Surface energy, ionisation energy and band gap in films with (110) faces that contain oxygen

We calculated the surface energy, ionisation energy and band gap of 6 films with (110) faces that contain oxygen. The method was PBE. The program was the unnamed code. The results are collected in the table below.

```
crystal       crystal structure    film  surface energy (J/m²)  ionisation energy (eV)  band gap (eV)
LuVO4(110)             I4_1/amd  10.0 Å                   0.73                     7.6          2.674
HfVO4(110)               I4_1md   4.7 Å                   0.78                     4.8          0.204
GeO2(110)                rutile  15.9 Å                   0.82                     7.8          1.227
HfO2(110)              P4_2/mnm  13.8 Å                   0.91                     7.3          3.742
Y2Si2O7(110)               C2/m   5.4 Å                   1.01                     6.1          3.683
HfSiO4(110)            I4_1/amd   9.4 Å                   1.18                     7.9          4.404
```

The surface energy and the band gap tend to move together. Where the surface energy is higher, the band gap is usually larger too. A few crystals may not follow this. Not every crystal follows this trend. Compare HfVO4(110) with LuVO4(110). HfVO4(110) has the higher surface energy of the two, 0.78 J/m² against 0.73 J/m². Yet its band gap is smaller, 0.204 eV against 2.674 eV. Let us start with the surface energy. HfSiO4(110) has the highest surface energy in the table, at 1.18 J/m². LuVO4(110) has the lowest, at 0.73 J/m².